# Computed maximum atomic spin moment and gap between filled and empty levels for point defects in crystals that contain silicon

Each of the 9 point defects in crystals that contain silicon in the table was calculated with DD-RSH-CAM using VASP 6.6.1, and the columns give their maximum atomic spin moment and gap between filled and empty levels. The geometries entering these calculations come from an earlier relaxation with r2SCAN.

```
crystal   crystal structure                      defect  max. spin moment of an atom (μB)  gap between filled and empty levels (eV)
ZnSiO3                  R-3   B-doped, cell of 40 atoms                             0.284                                      0.00
In2Si2O7              Fd-3m  Cd-doped, cell of 44 atoms                             0.157                                      0.00
Si3Ge3N8                 R3  Bi-doped, cell of 28 atoms                             0.264                                      1.73
SiC                wurtzite   H-doped, cell of 48 atoms                             0.381                                      1.81
Sc2Si2O7               C2/m                    16.7% Pb                             0.347                                      2.60
SiO2                 rutile                     6.25% H                             0.216                                      2.94
MgSiO3                 C2/c                      25% Sb                             0.321                                      3.48
Mg2SiO4              Cmc2_1   B-doped, cell of 42 atoms                             0.684                                      5.82
Si2N2O               Cmc2_1   V-doped, cell of 40 atoms                             1.021                                      5.94
```

The gap between filled and empty levels and the maximum atomic spin moment go roughly hand in hand: a larger gap between filled and empty levels usually comes with a larger maximum atomic spin moment. SiO2 with 6.25% H and B-doped ZnSiO3 show that the rule can fail. The gap between filled and empty levels is larger for SiO2 with 6.25% H (2.94 eV) than for B-doped ZnSiO3 (0.00 eV), whereas the maximum atomic spin moment is smaller for SiO2 with 6.25% H (0.216 μB) than for B-doped ZnSiO3 (0.284 μB). Of the crystals listed, V-doped Si2N2O has the largest maximum atomic spin moment, 1.021 μB, and Cd-doped In2Si2O7 the smallest, 0.157 μB.